**Product of resistivity and mean free path and mean nearest-neighbour distance of crystals that contain selenium from calculation**

Calculations with PBE in VASP 6.6.1 supply the product of resistivity and mean free path and mean nearest-neighbour distance of 18 crystals that contain selenium, and the table collects the results.

```
crystal   structure  resistivity × mean free path (×10⁻¹⁶ Ω m²)  mean nearest-neighbour distance (Å)
YSe       rock salt                                      10.654                                2.885
IrSe2        rutile                                      10.774                                2.482
VSe       NiAs type                                      17.236                                2.613
InSe      rock salt                                      10.984                                2.963
TaInSe2       P-6m2                                      22.643                                2.721
FeSe      NiAs type                                       9.293                                2.525
KNi2Se2      I4/mmm                                      13.774                                2.590
ScSe      rock salt                                       9.565                                2.741
La3Se2S        Immm                                      13.445                                2.976
NiSe      NiAs type                                       8.537                                2.504
TlNi2Se2     I4/mmm                                      12.111                                2.585
CuSe2          Pnnm                                      13.613                                2.440
AlNi2Se2     I4/mmm                                      10.729                                2.533
LaSe      rock salt                                      12.034                                3.052
Ni3Se2          R32                                      19.185                                2.381
CaCuSe2      P4/mmm                                      20.582                                2.612
La3SeS2        Immm                                      12.793                                2.941
AuSe2          Pnnm                                      18.007                                2.460
```

For this set of crystals, the product of resistivity and mean free path and the mean nearest-neighbour distance vary largely independently of one another. Of all the crystals in the table, TaInSe2 has the largest product of resistivity and mean free path, at 22.643 ×10⁻¹⁶ Ω m², whereas NiSe has the smallest product of resistivity and mean free path, at 8.537 ×10⁻¹⁶ Ω m². A clear group trend appears in ScSe 9.565 ×10⁻¹⁶ Ω m², YSe 10.654 ×10⁻¹⁶ Ω m², LaSe 12.034 ×10⁻¹⁶ Ω m²: as one element is exchanged for its heavier neighbour in the same group, the product of resistivity and mean free path grows at every step.